For this exercise, 12 crystals of space group P4/mmm were calculated with LDA in SIESTA 5.4.2, and the table gives their formation energy and volume per atom. Unlike the other columns, the mean atomic mass comes straight from the formula and not from the calculations.

| crystal | mean atomic mass (u) | formation energy (eV/atom) | volume per atom (Å³) |
|---|---|---|---|
| Pd4SiGe | 87.73 | −0.505 | 15.3 |
| WGeO4 | 53.41 | −1.906 | 9.5 |
| ZrZnSeO2 | 53.51 | −1.851 | 17.4 |
| SbHF2 | 40.19 | −1.420 | 19.3 |
| ZrInN2 | 58.51 | −1.118 | 12.3 |
| TaAlPt2 | 149.52 | −0.854 | 14.7 |
| Mn2AlAu | 83.46 | 0.041 | 13.9 |
| Mn2AuSi | 83.73 | −0.065 | 12.5 |
| CaMg2AsN | 35.52 | −1.139 | 16.5 |
| CaPdO2 | 44.62 | −2.044 | 12.1 |
| V13Ni3 | 52.40 | −0.076 | 12.1 |
| Mg2SnPCl3 | 43.52 | −1.238 | 22.3 |

In this table, the mean atomic mass and the volume per atom show no clear relation. With mean atomic masses of 53.41 u and 53.51 u, WGeO4 and ZrZnSeO2 are close in mean atomic mass, but their volumes per atom (9.5 Å³ and 17.4 Å³) are not. These results do not settle whether each crystal can be made, and a few of them exist only on paper.